# A data brief on crystals of three elements: density of states near the Fermi level and Fermi velocity

The density of states near the Fermi level and Fermi velocity shown for the following 18 crystals of three elements were obtained by calculation, with AM05 as the method and SIESTA 5.4.2 as the code. These calculations start from structures that had already been relaxed with PBEsol. The mean atomic mass comes from the formula of each crystal rather than from the calculations.

| crystal | structure | mean atomic mass (u) | DOS within 0.2 eV of the Fermi level (states/eV per atom) | mean Fermi velocity (×10⁵ m/s) |
|---|---|---|---|---|
| VCo2Si | Heusler | 49.22 | 1.252 | 1.810 |
| FeCo2Pt | Pmm2 | 92.20 | 0.914 | 2.603 |
| LuNi2Sn | Heusler | 102.77 | 0.655 | 3.811 |
| Co2MoSi | Heusler | 60.48 | 1.699 | 1.771 |
| CrAuTe2 | P-3m1 | 126.04 | 0.358 | 5.304 |
| Al2NiRh | P4/mmm | 53.89 | 0.419 | 4.781 |
| TaNbB2 | Amm2 | 73.87 | 0.220 | 6.151 |
| InAgBi | Imm2 | 143.89 | 0.427 | 9.467 |
| Ni2TeSe | P-6m2 | 80.99 | 0.646 | 4.237 |
| HfVN2 | P4/mmm | 64.36 | 0.726 | 4.407 |
| SiGeSn2 | R3m | 84.53 | 0.168 | 4.661 |
| Ta2AsP | P-6m2 | 116.95 | 0.157 | 3.299 |
| Co2NiPt | I4/mmm | 92.91 | 1.137 | 2.989 |
| TaVSi2 | Pmm2 | 72.02 | 0.503 | 4.357 |
| LuPd2Sn | Heusler | 126.63 | 0.439 | 5.816 |
| VNiSi | half-Heusler | 45.91 | 1.343 | 1.398 |
| CrAgTe2 | P-3m1 | 103.77 | 0.290 | 4.362 |
| ZrTaSi2 | Pmmm | 82.09 | 0.512 | 5.819 |

Of all entries, VNiSi shows the lowest Fermi velocity, 1.398 ×10⁵ m/s, while InAgBi shows the highest, 9.467 ×10⁵ m/s. Crystals with a higher density of states near the Fermi level tend to have a lower Fermi velocity. Compare ZrTaSi2 with Ta2AsP: the density of states near the Fermi level is 0.512 states/eV per atom for ZrTaSi2 and 0.157 states/eV per atom for Ta2AsP, so ZrTaSi2 has the higher density of states near the Fermi level. Its Fermi velocity, however, is higher, 5.819 ×10⁵ m/s against 3.299 ×10⁵ m/s. For Al2NiRh and InAgBi, the density of states near the Fermi level is almost the same (0.419 states/eV per atom against 0.427 states/eV per atom), whereas the Fermi velocity differs clearly (4.781 ×10⁵ m/s against 9.467 ×10⁵ m/s). Of the crystals listed, 4 contain cobalt. Their mean Fermi velocity is 2.293 ×10⁵ m/s, compared with 4.848 ×10⁵ m/s for the others.